Band gaps of crystals of space group Cmcm that contain arsenic

Below are 6 crystals of space group Cmcm that contain arsenic. Their band gaps come from calculations with r2SCAN in VASP. The relaxation of the structures was done beforehand, with PBE. We did not calculate the mean atomic mass. It comes directly from the formula of each crystal.

| crystal | band gap (eV) | mean atomic mass (u) |
|---|---|---|
| Ag2AuAs | 0.00 | 122 |
| K4As3 | 0.00 | 54 |
| Na2PtAs2 | 0.00 | 78 |
| Na2PdAs2 | 0.36 | 60 |
| FeAsO4 | 0.57 | 32 |
| Na2AuAs | 0.65 | 79 |

There is no clear trend between band gap and mean atomic mass in this set of crystals.